## Table of mean nearest-neighbour distance, formation energy and density for crystals of space group P4mm that contain nickel

This table collects our MACE-MPA-0 results for the mean nearest-neighbour distance, formation energy and density of 15 crystals of space group P4mm that contain nickel. We run all calculations in MACE.

```
crystal,mean nearest-neighbour distance (Å),formation energy (eV/atom),density (g/cm³)
FeCo3Ni3Pt,2.518,-0.04,10.63
CoNiRu2Si8,2.375,-0.38,5.33
FeNi,2.498,-0.03,8.30
Fe2Co3Ni3,2.509,-0.03,8.57
Fe2Ni3Pt3,2.568,-0.15,13.70
MnNi3Pt3Ru,2.596,-0.07,14.01
Ni2PdPt,2.551,-0.02,13.01
Al7NiPt2Ru4,2.574,-0.79,9.08
NiPdGe2,2.477,-0.25,8.73
Fe3CoNiPt,2.531,-0.06,10.62
Al3NiPtRu,2.563,-0.79,9.01
TiGaNiCu,2.558,-0.27,7.38
FeCo3Ni3Ge,2.497,-0.11,8.78
NiPd2PtSi4,2.421,-0.49,8.79
Al3NiCuIr,2.540,-0.60,8.48
```

We find no clear link between formation energy and density here. We split the table into the 3 crystals that contain aluminium and the others. The mean formation energy is −0.73 eV/atom for the first group and −0.16 eV/atom for the second.